**Worked example: density of states near the Fermi level, mean nearest-neighbour distance and density of crystals that contain iridium**

The table below lists the density of states near the Fermi level, mean nearest-neighbour distance and density of 10 crystals that contain iridium, all calculated with AM05 in VASP 6.6.1.

| crystal | structure | DOS within 0.2 eV of the Fermi level (states/eV per atom) | mean nearest-neighbour distance (Å) | density (g/cm³) |
|---|---|---|---|---|
| CaIrSi3 | I4mm | 0.375 | 2.49 | 6.171 |
| PdIrO2 | R-3m | 0.289 | 2.00 | 11.062 |
| NiPtIr2Si4 | Pm | 0.230 | 2.37 | 11.343 |
| TiIr | CsCl type | 1.697 | 2.67 | 13.666 |
| ZrGaIr4 | F-43m | 1.007 | 2.72 | 15.993 |
| ZrAgIr4 | F-43m | 1.106 | 2.72 | 16.595 |
| Ta6RhIr | Pm-3 | 0.456 | 2.63 | 17.236 |
| ThIr2 | cubic Laves | 0.955 | 2.84 | 18.621 |
| RhIrW6 | Pm-3 | 0.987 | 2.54 | 19.289 |
| Ir3Pb | Cu3Au type | 1.283 | 2.82 | 20.522 |

Now compare density with mean nearest-neighbour distance. On the whole, the crystals with a higher density are also the ones whose mean nearest-neighbour distance is larger. An exception appears with RhIrW6 and ZrGaIr4. Although RhIrW6 has the higher density (19.289 g/cm³ against 15.993 g/cm³), its mean nearest-neighbour distance of 2.54 Å is smaller than the 2.72 Å of ZrGaIr4.